Crystals that contain oxygen: Young's modulus, elastic constant C44, bulk modulus and minimum optical phonon frequency

Calculations with MACE-MPA-0, run in MACE, provide the Young's modulus, elastic constant C44, bulk modulus and minimum optical phonon frequency of the 12 crystals that contain oxygen listed below.

```
crystal    structure  Young's modulus (GPa)  C44 (GPa)  bulk modulus (GPa)  min. optical phonon at Γ (cm⁻¹)
BaZrAl2O6     P4/mmm                    272     125.82                 175                          −215.29
ZrHgSeO2      P4/mmm                    111      21.78                  90                          −184.44
Ba2MnNiO6     P4/mmm                    163      74.31                  98                          −146.54
KSn2BiO6      P4/mmm                    189      64.74                 142                          −144.47
K2TaNbO6       Fm-3m                    265      88.66                 167                          −137.95
Ag2HgO2       I4/mmm                     40      10.70                  73                            40.19
ScTaNO         P-6m2                    370     129.45                 264                            79.67
Zn3TeO6           R3                    106      27.02                 144                            94.08
Mg4TeO7        F-43m                    106      60.90                 105                            98.72
Ba2ZnSeO6      Fm-3m                    111      83.92                 106                           102.49
Ba2TiTaO6      Fm-3m                    219      91.23                 154                           117.03
MgTiO3           R-3                    218      72.83                 161                           211.36
```

As a rule, those crystals whose Young's modulus is higher also have an elastic constant C44 that is higher. Not every crystal fits. KSn2BiO6 has a higher Young's modulus than Ba2ZnSeO6 (189 GPa against 111 GPa), but a lower elastic constant C44 (64.74 GPa against 83.92 GPa). The same irregularity appears in the comparison of ZrHgSeO2 with Mg4TeO7, where ZrHgSeO2 combines the higher Young's modulus (111 GPa, against 106 GPa) with an elastic constant C44 that is lower (21.78 GPa, against 60.90 GPa).

By the usual convention, the table reports imaginary phonon frequencies as negative values, so any negative entry marks the structure as unstable in this form.